Here we collect calculated effective electron mass and band gap for 17 crystals that contain yttrium. The calculations used PBE and were run in VASP. Structural relaxation was done beforehand with PBEsol.

```
crystal,structure,electron mass (mₑ),band gap (eV)
YNbO4,P2_1,1.51,2.6
YAlO3,Imma,0.80,4.4
YAlGa2N4,Pm,0.19,1.3
YSc2InN4,I-4m2,0.29,0.7
Y2GaBN4,Pm,1.01,1.8
YSc2In2N5,C2/m,0.49,1.4
YSc2AlN4,I-4m2,0.22,0.4
YSc2In2N5,R3m,0.37,0.7
Y3AlO6,R3,0.57,4.7
YSc3Al2N6,C2/m,0.24,0.5
Y2ReO5,P4/n,0.90,0.9
Y4Sc2GaInN8,Cm,0.32,0.8
YAl2N3,Cmc2_1,0.61,2.3
Y3ScGa4In4N12,P3m1,0.17,1.3
Y2Si2O7,C2/m,0.53,5.0
YOF,R-3m,1.34,5.1
YSc2InN4,Cmme,0.27,0.7
```

The band gap and the effective electron mass tend to go together in this table: a larger band gap usually comes with a larger effective electron mass. Compare Y2Si2O7 with Y2GaBN4. Although Y2Si2O7 has the larger band gap (5.0 eV versus 1.8 eV), its effective electron mass of 0.53 mₑ is smaller than the 1.01 mₑ of Y2GaBN4. Compare Y2Si2O7 and YOF. Their band gaps are almost equal, 5.0 eV and 5.1 eV, while the effective electron mass is 0.53 mₑ for Y2Si2O7 and 1.34 mₑ for YOF. The 6 crystals that contain oxygen have a mean effective electron mass of 0.94 mₑ, compared with 0.38 mₑ for the others.